**Sheets that contain oxygen: mean nearest-neighbour distance, layer spacing and energy above the bulk**

The 9 sheets that contain oxygen in the table come with their mean nearest-neighbour distance, layer spacing and energy above the bulk. These are r2SCAN+D3(BJ) results from VASP.

```
crystal,form,mean nearest-neighbour distance (Å),layer spacing (Å),energy above the bulk (J/m²)
CoO2,3 layers,1.86,4.32,0.384
Ge2CO2,2 layers,1.83,6.10,0.471
BiBrO,3 layers,2.61,8.25,0.331
AgBiCl2O,2 layers,2.43,6.54,0.875
CuO2,4 layers,1.92,4.00,0.614
CuSnO2,2 layers,2.00,4.51,0.335
ZnSn5O6,2 layers,2.12,4.85,0.449
SnO2,5 layers,2.09,4.41,0.423
Si3GeC2O4,2 layers,1.72,6.13,0.467
```

The highest energy above the bulk in the table belongs to AgBiCl2O, at 0.875 J/m². The lowest belongs to BiBrO, at 0.331 J/m². Knowing the energy above the bulk tells little about the mean nearest-neighbour distance here. BiBrO has an energy above the bulk of 0.331 J/m² and CuSnO2 one of 0.335 J/m². Their mean nearest-neighbour distance values, 2.61 Å and 2.00 Å, lie well apart.